# Densities of states near the Fermi level in a set of crystals that contain copper

In the following table I have gathered the densities of states near the Fermi level of 21 crystals that contain copper, which were obtained from PBEsol calculations carried out in CP2K 2026.2. These calculations start from crystal structures which had been relaxed with r2SCAN beforehand. The column for mean atomic mass follows from the formula alone and is therefore not a calculated result.

| crystal | structure | mean atomic mass (u) | DOS within 0.2 eV of the Fermi level (states/eV per atom) |
|---|---|---|---|
| Ta3Co2Cu | P4/mmm | 121 | 0.986 |
| Sc2GaCu | P4/mmm | 56 | 0.871 |
| TiAlCoCu | Pmm2 | 49 | 0.753 |
| Ti2AlCu | P2_1/m | 47 | 0.748 |
| Y3ScCu4 | Im-3m | 71 | 0.646 |
| Zr2CuSb3 | P-4m2 | 102 | 0.571 |
| Ni2CuSn | Heusler | 75 | 0.553 |
| CuPtW2 | Pmm2 | 157 | 0.530 |
| TiNbCu2 | P4mm | 67 | 0.528 |
| CuRhAs | P-62m | 80 | 0.470 |
| TaAl3Cu2 | P4mm | 65 | 0.450 |
| CuAuBr2 | R-3m | 105 | 0.427 |
| CdCu2GeO4 | I4mm | 47 | 0.375 |
| Al3CuRu2 | P4/mmm | 58 | 0.371 |
| Al2Cu | I4/mcm | 39 | 0.333 |
| Cu3AuSn4 | P-3m1 | 108 | 0.326 |
| Sr2CuWO6 | I4/m | 52 | 0.298 |
| ZrCu2Si2 | I4/mmm | 55 | 0.249 |
| Cu5AgSn2 | Pmm2 | 83 | 0.248 |
| AlCuPd2 | P4/mmm | 76 | 0.181 |
| Mg2CuCl2O2 | I4/mmm | 31 | 0.129 |

At 0.986 states/eV per atom, the density of states near the Fermi level of Ta3Co2Cu is the highest in the table, whereas Mg2CuCl2O2 has the lowest density of states near the Fermi level, with 0.129 states/eV per atom. Comparing the mean atomic mass with the density of states near the Fermi level, no clear relation between the two can be seen for these crystals. In terms of mean atomic mass, Sc2GaCu and ZrCu2Si2 are almost the same (56 u against 55 u), whereas their density of states near the Fermi level is clearly different (0.871 states/eV per atom against 0.249 states/eV per atom). Among the 3 crystals that contain oxygen, the density of states near the Fermi level averages 0.267 states/eV per atom, whereas the other crystals average 0.513 states/eV per atom.